Calculated effective electron mass, minimum direct gap and density for crystals of space group P6_3mc

Each of the 17 crystals of space group P6_3mc in the table has its effective electron mass, minimum direct gap and density listed, as calculated with r2SCAN in VASP 6.6.1.

| crystal | electron mass (mₑ) | minimum direct gap (eV) | density (g/cm³) |
|---|---|---|---|
| MgZn2O3 | 0.258 | 1.870 | 4.743 |
| CuCSN | 0.759 | 2.705 | 2.981 |
| MgZn4O5 | 0.235 | 1.551 | 5.122 |
| Al2BN3 | 0.487 | 5.138 | 3.294 |
| CaAlAsO | 0.321 | 2.964 | 3.524 |
| CaHgSO | 0.215 | 1.169 | 5.990 |
| KSnAs | 0.112 | 0.701 | 4.067 |
| CuCNO | 0.644 | 1.737 | 3.605 |
| CaAlBiO | 0.217 | 1.219 | 5.370 |
| AlGa2P3 | 0.340 | 2.011 | 3.530 |
| Li6ZnS4 | 0.366 | 3.512 | 2.215 |
| LiCdSb | 0.048 | 0.517 | 5.435 |
| Cd4HgSe5 | 0.061 | 0.532 | 5.965 |
| K6ZnS4 | 0.402 | 2.396 | 2.244 |
| SiGeO4 | 0.505 | 5.065 | 2.432 |
| Ba3AlPO7 | 0.568 | 3.809 | 4.566 |
| CaAlPO | 0.353 | 3.489 | 2.699 |

The density ranges from 2.215 g/cm³ for Li6ZnS4 up to 5.990 g/cm³ for CaHgSO. The density and the minimum direct gap tend to move in opposite directions: a higher density usually comes with a smaller minimum direct gap. The tendency does not hold for Ba3AlPO7 and K6ZnS4. The density of Ba3AlPO7 is higher, at 4.566 g/cm³ against 2.244 g/cm³, but its minimum direct gap is larger: 3.809 eV against 2.396 eV. MgZn4O5 and KSnAs also go against the tendency. The density of MgZn4O5 is higher, at 5.122 g/cm³ compared with 4.067 g/cm³ for KSnAs, but its minimum direct gap is larger, with 1.551 eV against 0.701 eV.